This entry records minimum direct gap, electron affinity and ionisation energy for 8 single layers. None of the values are measured: each comes from an RPBE calculation in GPAW. Before these calculations, all structures were relaxed with PBEsol.

```json
[
  {"crystal": "ZrMo2O8", "minimum direct gap (eV)": 3.11, "electron affinity (eV)": 5.50, "ionisation energy (eV)": 8.522},
  {"crystal": "ZrTe2O8", "minimum direct gap (eV)": 2.79, "electron affinity (eV)": 5.69, "ionisation energy (eV)": 8.444},
  {"crystal": "SnSeS", "minimum direct gap (eV)": 1.22, "electron affinity (eV)": 4.99, "ionisation energy (eV)": 6.046},
  {"crystal": "TiSn2S6", "minimum direct gap (eV)": 1.01, "electron affinity (eV)": 5.64, "ionisation energy (eV)": 6.310},
  {"crystal": "Sb2Se3", "minimum direct gap (eV)": 0.89, "electron affinity (eV)": 4.20, "ionisation energy (eV)": 5.027},
  {"crystal": "Sb2Te3", "minimum direct gap (eV)": 0.82, "electron affinity (eV)": 3.92, "ionisation energy (eV)": 4.705},
  {"crystal": "ZrSeS", "minimum direct gap (eV)": 0.74, "electron affinity (eV)": 5.08, "ionisation energy (eV)": 5.758},
  {"crystal": "Hf2TiS6", "minimum direct gap (eV)": 0.62, "electron affinity (eV)": 5.43, "ionisation energy (eV)": 6.040}
]
```

The electron affinity is largest for ZrTe2O8 (5.69 eV) and smallest for Sb2Te3 (3.92 eV). Ionisation energy and electron affinity broadly go together here: a higher ionisation energy usually comes with a larger electron affinity. It does not hold for ZrMo2O8 against ZrTe2O8: ionisation energy 8.522 eV against 8.444 eV, but electron affinity 5.50 eV against 5.69 eV, so the electron affinity of ZrMo2O8 is smaller.